# Gap between filled and empty levels and maximum atomic spin moment across point defects in crystals that contain potassium

For 7 point defects in crystals that contain potassium the table gives gap between filled and empty levels and maximum atomic spin moment, each value calculated at the LAK level with VASP. Before any of this, the structures had been relaxed with a different method, PBE.

<table>
<tr><th>crystal</th><th>crystal structure</th><th>defect</th><th>gap between filled and empty levels (eV)</th><th>max. spin moment of an atom (μB)</th></tr>
<tr><td>K2Te</td><td>Immm</td><td>Bi-doped, +1% biaxial strain in the (110) plane, cell of 24 atoms</td><td>0.49</td><td>0.494</td></tr>
<tr><td>KBiS2</td><td>R-3m</td><td>Bi vacancy, cell of 27 atoms</td><td>0.00</td><td>0.147</td></tr>
<tr><td>KLiTa2O6</td><td>Pmm2</td><td>Ta vacancy, cell of 29 atoms</td><td>0.93</td><td>0.450</td></tr>
<tr><td>K2HCl</td><td>R-3m</td><td>H vacancy, cell of 27 atoms</td><td>0.98</td><td>0.014</td></tr>
<tr><td>KAuCl4</td><td>P2_1/c</td><td>Pt-doped, cell of 24 atoms</td><td>0.32</td><td>0.633</td></tr>
<tr><td>KNaTiF6</td><td>F-43m</td><td>Ba-doped, cell of 36 atoms</td><td>0.00</td><td>0.241</td></tr>
<tr><td>KNaSb2O6</td><td>R3</td><td>Na vacancy, cell of 39 atoms</td><td>0.00</td><td>0.067</td></tr>
</table>

As far as this table goes, the maximum atomic spin moment and the gap between filled and empty levels have no clear connection.